Tabulated defect formation energy, density of states near the Fermi level and maximum atomic spin moment of nickel vacancies

This memo reports the defect formation energy, density of states near the Fermi level and maximum atomic spin moment of 13 nickel vacancies. All values were calculated with r2SCAN using the unnamed plane-wave code.

```
crystal     crystal structure                                                      defect  defect formation energy (eV)  DOS within 0.4 eV of the Fermi level (states/eV per atom)  max. spin moment of an atom (μB)
In2Ni9Sb               P4/mmm                  Ni vacancy (site 4 of 4), cell of 47 atoms                         0.877                                                       0.72                             0.415
Fe2NiPt                  Cmmm                                Ni vacancy, cell of 31 atoms                         1.739                                                       0.63                             3.166
Th2Ni17              P6_3/mmc                 Ni vacancy (14-fold site), cell of 37 atoms                         0.964                                                       1.04                             0.711
CaNi3O4                 Pm-3n                                Ni vacancy, cell of 31 atoms                         1.578                                                       0.18                             1.146
AlNi7                   Fm-3m                Ni vacancy (next to 12 Ni), cell of 31 atoms                         1.522                                                       0.93                             0.953
Ni                       R-3m                  Ni vacancy (site 1 of 2), cell of 26 atoms                         1.403                                                       1.11                             0.820
FeNi4Pd2Pt               P4mm  Ni vacancy (next to 4 Ni, 4 Pd and 4 Pt), cell of 31 atoms                         1.247                                                       0.87                             3.263
MnZnNi6                P4/mmm                  Ni vacancy (site 1 of 2), cell of 31 atoms                         1.673                                                       0.74                             3.659
FeCo2Ni                  P3m1                                Ni vacancy, cell of 35 atoms                         1.965                                                       0.76                             2.850
CoNi9Pd2               P4/mmm                  Ni vacancy (site 2 of 4), cell of 47 atoms                         1.189                                                       1.10                             2.113
Ni8Ge                  I4/mmm       Ni vacancy (next to 2 Ge and 10 Ni), cell of 26 atoms                         1.084                                                       1.05                             0.623
Mn3Co2Ni7                P2/m                  Ni vacancy (site 5 of 5), cell of 23 atoms                         1.970                                                       0.71                             3.617
FeNi                   P4/mmm                                Ni vacancy, cell of 31 atoms                         1.874                                                       0.63                             2.993
```

A tendency is apparent: where the maximum atomic spin moment is larger, the defect formation energy is usually higher as well. This does not hold for the Ni vacancy in FeNi4Pd2Pt and the Ni vacancy in CaNi3O4. The maximum atomic spin moment is 3.263 μB for the Ni vacancy in FeNi4Pd2Pt and 1.146 μB for the Ni vacancy in CaNi3O4, whereas the defect formation energy is 1.247 eV for the Ni vacancy in FeNi4Pd2Pt and 1.578 eV for the Ni vacancy in CaNi3O4, so that the defect formation energy of the Ni vacancy in FeNi4Pd2Pt is lower. A further exception concerns the Ni vacancy in MnZnNi6 and the Ni vacancy in FeCo2Ni: the Ni vacancy in MnZnNi6 has the larger maximum atomic spin moment (3.659 μB against 2.850 μB), yet its defect formation energy (1.673 eV) is lower than that of the Ni vacancy in FeCo2Ni (1.965 eV).